For each of 10 crystals that contain oxygen, the table gives the maximum atomic spin moment and formation energy as calculated with PBE+U in VASP.

| crystal | max. spin moment of an atom (μB) | formation energy (eV/atom) |
|---|---|---|
| Na4NiO3 (Cc) | 1.63 | −1.377 |
| Na3NiAgO3 (Cc) | 1.64 | −1.154 |
| Li2NiW2O8 (P-1) | 1.80 | −2.166 |
| LiLa4CoO8 (Cmmm) | 1.83 | −3.249 |
| Cr3PbO7 (P2_1/m) | 2.60 | −1.899 |
| CaCo3Sn4O12 (Im-3) | 2.69 | −1.942 |
| Li3Co3OF7 (Cm) | 2.76 | −2.531 |
| Sr2MnP2O9 (P2_1/m) | 3.06 | −2.914 |
| BaTi2Mn2O9 (Pmmn) | 3.12 | −2.773 |
| Ba3TaMnO7 (Aea2) | 3.94 | −3.076 |

The maximum atomic spin moment ranges from 1.63 μB for Na4NiO3 to 3.94 μB for Ba3TaMnO7. A higher formation energy mostly goes with a smaller maximum atomic spin moment in these crystals. A deviation: Li3Co3OF7 has formation energy −2.531 eV/atom and maximum atomic spin moment 2.76 μB, while LiLa4CoO8 has formation energy −3.249 eV/atom and maximum atomic spin moment 1.83 μB. Although the formation energy of Li3Co3OF7 is higher, its maximum atomic spin moment is larger. Crystals that contain manganese (3 in the table) average 3.37 μB in maximum atomic spin moment, against 2.14 μB for the others.